Using rSCAN in VASP 6.6.1, we computed the electron affinity, minimum direct gap and ionisation energy of 9 films with (110) faces. The table summarizes these results. All structures had been relaxed with PBEsol before these calculations.

| crystal | crystal structure | film | electron affinity (eV) | minimum direct gap (eV) | ionisation energy (eV) |
|---|---|---|---|---|---|
| CsI(110) | CsCl type | 9.6 Å | 1.2 | 4.0 | 5.2 |
| SiC(110) | zinc blende | 15.4 Å, H-capped | 3.3 | 2.1 | 5.3 |
| GaAlN2(110) | P4/mmm | 6.2 Å | 3.5 | 1.9 | 4.5 |
| BN(110) | zinc blende | 5.1 Å | 3.7 | 3.9 | 6.8 |
| Pb5Te2Se3(110) | C2/m | 8.3 Å | 3.7 | 1.2 | 4.9 |
| ScInN2(110) | P4/mmm | 6.8 Å | 3.7 | 0.8 | 3.9 |
| AgCl(110) | rock salt | 9.6 Å | 4.3 | 1.4 | 5.7 |
| SiO2(110) | I-42d | 8.8 Å | 4.3 | 4.3 | 8.6 |
| V2Cd2O7(110) | C2/m | 16.3 Å | 4.6 | 3.0 | 7.5 |

Among these crystals, the minimum direct gap is largest for SiO2(110) (4.3 eV). It is smallest for ScInN2(110) (0.8 eV). In most cases, the crystals with a larger minimum direct gap also have a higher ionisation energy. The trend does not hold for CsI(110) and AgCl(110). CsI(110) has a minimum direct gap of 4.0 eV, which is larger than the 1.4 eV of AgCl(110). Its ionisation energy of 5.2 eV is still lower than the 5.7 eV of AgCl(110).